## A table of net spin moments per atom for crystals that contain selenium

Here we look at 7 crystals that contain selenium. Their net spin moments per atom, as listed below, are results of calculations with LDA, performed in CP2K. The geometry of each crystal was fixed in advance by a relaxation with PBE. The mean atomic mass given in the table is not a result of the calculations. It follows directly from the chemical formula.

```
crystal            net moment per atom (μB)  mean atomic mass (u)
V2SeI2O (P4mm)                         0.47                    75
Sc2FeSe4 (spinel)                      0.57                    66
Rb2MnSe2 (Ibam)                        1.00                    77
MnZnSe2 (P3m1)                         1.25                    70
MnZnSeS (P3m1)                         1.25                    58
CrSe (wurtzite)                        2.00                    65
Mn3SeS2 (I-4m2)                        2.48                    51
```

Among these crystals, the net spin moment per atom is largest for Mn3SeS2 and smallest for V2SeI2O, with values of 2.48 μB and 0.47 μB respectively. There is a general tendency for the mean atomic mass to be lower where the net spin moment per atom is larger. Not every crystal fits this picture. For Rb2MnSe2 the net spin moment per atom is 1.00 μB, which is larger than the 0.47 μB of V2SeI2O, but for V2SeI2O the mean atomic mass is 75 u, and that of Rb2MnSe2, 77 u, is higher.